How crystals that contain silicon compare in density, density of states near the Fermi level and volume per atom

Each of the 11 crystals that contain silicon in this table has its density, density of states near the Fermi level and volume per atom from a PBEsol calculation run in VASP 6.6.1.

| crystal | structure | density (g/cm³) | DOS within 0.2 eV of the Fermi level (states/eV per atom) | volume per atom (Å³) |
|---|---|---|---|---|
| Si4C | R-3m | 2.624 | 0.2 | 15.7 |
| ZrNbV2Si4 | Pmm2 | 5.572 | 0.7 | 14.8 |
| Si3Ge5Pb2 | I-4m2 | 5.757 | 0.1 | 24.9 |
| Ni2MoSi3 | R3m | 6.087 | 0.5 | 13.5 |
| TaSiGe2 | P-4m2 | 6.404 | 0.8 | 23.0 |
| Ti2WMoSi4 | Pmm2 | 7.069 | 0.4 | 14.3 |
| CoIrSi4 | P4/mmm | 7.288 | 0.3 | 13.8 |
| NiPdSi | Amm2 | 8.534 | 0.3 | 12.5 |
| VWSi2Ge2 | P4/mmm | 8.772 | 0.3 | 13.8 |
| TaW2Si6 | C2/m | 9.653 | 0.2 | 13.7 |
| NiIr3Si4 | R3 | 12.138 | 0.3 | 12.8 |

A larger volume per atom generally goes with a lower density here, although individual crystals may not follow it. The rule does not hold for every pair. CoIrSi4 has a larger volume per atom than Ni2MoSi3 (13.8 Å³ against 13.5 Å³), yet a higher density (7.288 g/cm³ against 6.087 g/cm³). The atoms of CoIrSi4 average 61 u, those of Ni2MoSi3 only 50 u. Since density equals mean atomic mass divided by volume per atom, this difference in mass is enough to make CoIrSi4 the denser crystal despite its larger volume per atom.